## Computed maximum shift of a host atom, outward shift of the neighbours and defect formation energy for a set of point defects in crystals that contain molybdenum

Here we compare 6 point defects in crystals that contain molybdenum in terms of their maximum shift of a host atom, outward shift of the neighbours and defect formation energy. The values were computed with LDA, using CP2K 2026.2.

| crystal | crystal structure | defect | max. shift of a host atom (Å) | mean outward shift of neighbours (Å) | defect formation energy (eV) |
|---|---|---|---|---|---|
| Mo2TeSe3 | P3m1 | Se-on-Mo antisite (next to 6 Se), cell of 24 atoms | 0.2 | 0.10 | 4.68 |
| TiMoTe2Se2 | P-6m2 | Mo vacancy, cell of 23 atoms | 0.0 | 0.00 | 5.10 |
| Mo4Te4Se3S | Pm | Se vacancy (site 3 of 3), cell of 23 atoms | 0.1 | −0.02 | 3.46 |
| Mo4Se7S | Pm | S-on-Se antisite (site 4 of 7), cell of 24 atoms | 0.0 | −0.03 | −0.63 |
| Mo4Te2Se5S | Pm | S-on-Te antisite (site 1 of 2), cell of 24 atoms | 0.1 | −0.05 | −1.61 |
| ZrMoTe2Se2 | Pm | Se vacancy (site 2 of 2), cell of 23 atoms | 0.4 | −0.08 | 2.80 |

Crystals with a higher defect formation energy mostly show a larger outward shift of the neighbours too, even if a few do not follow this pattern. Compare the Mo vacancy in TiMoTe2Se2 with the Se-on-Mo antisite in Mo2TeSe3. Although the Mo vacancy in TiMoTe2Se2 has the higher defect formation energy (5.10 eV versus 4.68 eV), its outward shift of the neighbours of 0.00 Å is smaller than that of the Se-on-Mo antisite in Mo2TeSe3, which is 0.10 Å. If we separate out the 3 crystals that contain sulfur, their mean defect formation energy comes to 0.41 eV, while the rest average 4.19 eV.